**Results table: bulk modulus and maximum zone-centre phonon frequency without LO shift of crystals of three elements**

For 14 crystals of three elements, the bulk modulus and maximum zone-centre phonon frequency without LO shift were calculated in UPET 0.3.1 at the PET-OMAD-S level and are listed below.

```
crystal   structure  bulk modulus (GPa)  max. phonon at Γ, no LO shift (cm⁻¹)
MoSiO5         Amm2              219.40                                   863
MoSiC2          R3m              215.48                                   779
V2AlC          R-3m              161.65                                   721
Ga3In5N8        P-4              146.84                                   632
Ti3Nb2N5       R-3m              283.33                                   626
Ti2GaSi    P6_3/mmc              103.66                                   444
La2PN          R-3m               89.30                                   399
Mg5SeS4         R3m               53.65                                   394
TiAl4Cu      P4/nmm               87.41                                   352
Rb4HgP2        R-3m               15.62                                   326
ScAlCu2     Heusler              107.12                                   281
La2InSi        Amm2               60.56                                   232
KIn6Ag4       P-6m2               51.83                                   150
RbIn3Se2     P6/mmm               28.77                                   137
```

The highest bulk modulus in the table belongs to Ti3Nb2N5 (283.33 GPa), the lowest to Rb4HgP2 (15.62 GPa). Crystals with a higher bulk modulus mostly have a higher maximum zone-centre phonon frequency without LO shift as well, though not in every case. One exception: ScAlCu2 has the higher bulk modulus (107.12 GPa against 53.65 GPa for Mg5SeS4), yet its maximum zone-centre phonon frequency without LO shift (281 cm⁻¹) is lower than that of Mg5SeS4 (394 cm⁻¹). For the 3 entries that contain nitrogen, the mean bulk modulus comes to 173.16 GPa. For the rest it is 100.47 GPa.